Values of lattice parameter c, maximum zone-centre phonon frequency without LO shift and mean nearest-neighbour distance are given for 9 crystals of space group P6/mmm that contain boron. All were obtained from PBEsol calculations performed with SIESTA 5.4.2.

```
crystal	c (Å)	max. phonon at Γ, no LO shift (cm⁻¹)	mean nearest-neighbour distance (Å)
YB2	3.8058	644	2.16
MgB2	3.5183	683	2.02
AlB2	3.2662	1008	1.95
LuB2	3.6362	731	2.11
MnB2	2.8753	921	1.90
WB2	3.2848	865	1.97
TiB2	3.1789	909	1.95
TaB2	3.2706	834	2.00
ZrB2	3.4950	804	2.06
```

The maximum zone-centre phonon frequency without LO shift is highest for AlB2, at 1008 cm⁻¹, and lowest for YB2, at 644 cm⁻¹. The maximum zone-centre phonon frequency without LO shift tends to fall as the mean nearest-neighbour distance rises across the table. AlB2 and MnB2 are one exception. AlB2 has the larger mean nearest-neighbour distance of the two, 1.95 Å compared with 1.90 Å, while its maximum zone-centre phonon frequency without LO shift, 1008 cm⁻¹, is higher than that of MnB2, 921 cm⁻¹.